# Films with (001) faces and their surface energy and minimum direct gap

Below, the table shows the surface energy and minimum direct gap of 7 films with (001) faces, as we calculate them with PBEsol in VASP 6.6.1.

\begin{tabular}{lrrrr}
\hline
crystal & crystal structure & film & surface energy (J/m²) & minimum direct gap (eV) \\
\hline
Mg4ZnO5(001) & Immm & 7.5 Å & 2.4 & 1.5 \\
BaSiN2(001) & Cmce & 7.6 Å & 1.5 & 1.9 \\
BaO(001) & rock salt & 8.4 Å & 0.4 & 2.2 \\
Na4SnS4(001) & P-42\_1c & 6.9 Å & 0.4 & 2.1 \\
SnS2(001) & Fd-3m & 10.3 Å & 0.4 & 0.9 \\
SnTe2(001) & Pa-3 & 14.9 Å & 0.1 & 0.5 \\
CsCl(001) & rock salt & 3.4 Å & 0.1 & 4.5 \\
\hline
\end{tabular}

Of all the crystals here, CsCl(001) shows the largest minimum direct gap, at 4.5 eV, while SnTe2(001) shows the smallest minimum direct gap, at 0.5 eV. In this table, the surface energy and the minimum direct gap show no clear relation. The mean minimum direct gap is 1.2 eV for the 3 crystals that contain tin, compared with 2.5 eV for the rest of the table.